## Crystals that contain zirconium: density and mean nearest-neighbour distance

Here are 15 crystals that contain zirconium with their density and mean nearest-neighbour distance. The values come from r2SCAN calculations run in the unnamed plane-wave code. Mean atomic mass is just worked out from the formula, so it isn't a computed result like the other columns.

| crystal | structure | density (g/cm³) | mean nearest-neighbour distance (Å) | mean atomic mass (u) |
|---|---|---|---|---|
| ZrTa2CrW2 | C2/m | 14.021 | 2.71 | 145 |
| ZrHfTa4Nb6N12 | Cm | 11.001 | 2.20 | 72 |
| Zr2Hf4Ni3Pt3Ge6 | Pmm2 | 10.733 | 2.58 | 116 |
| LuZrN2 | R-3m | 9.740 | 2.31 | 74 |
| Zr2HfTaO8 | Amm2 | 8.388 | 2.05 | 56 |
| ZrCu | Cm | 7.408 | 2.63 | 77 |
| Zr2Nb2CN | P4mm | 7.200 | 2.22 | 66 |
| ZrTiNbN3 | I4mm | 6.974 | 2.14 | 46 |
| Zr5C2N3 | R-3m | 6.949 | 2.30 | 52 |
| ZrV3N4 | I4/mmm | 6.487 | 2.08 | 38 |
| CaZr2PbO6 | I-42m | 6.415 | 2.18 | 53 |
| MgZr2IN3 | P4/mmm | 5.747 | 2.30 | 54 |
| ZrSiGe2O8 | Imm2 | 5.548 | 1.85 | 33 |
| ZrTiSi2O8 | I-4 | 4.779 | 1.72 | 27 |
| Mg3ZrSn2O9 | P-3m1 | 4.517 | 2.06 | 36 |

At the top end for density is ZrTa2CrW2 with 14.021 g/cm³. At the bottom is Mg3ZrSn2O9 with 4.517 g/cm³. As a rule, a higher mean atomic mass goes along with a higher density in this table, though it doesn't hold for every pair. A case that breaks the pattern is MgZr2IN3. Its mean atomic mass is higher than that of ZrTiNbN3 (54 u vs. 46 u), and still its density is lower, 5.747 g/cm³ against 6.974 g/cm³ for ZrTiNbN3. Why is MgZr2IN3 less dense when its atoms are heavier? They take up more room, 15.507 Å³ per atom versus 10.874 Å³ for ZrTiNbN3, and with density being mean atomic mass divided by volume per atom, that's the whole story. The 3 crystals that contain tantalum have a mean density of 11.137 g/cm³. The rest come to 6.875 g/cm³.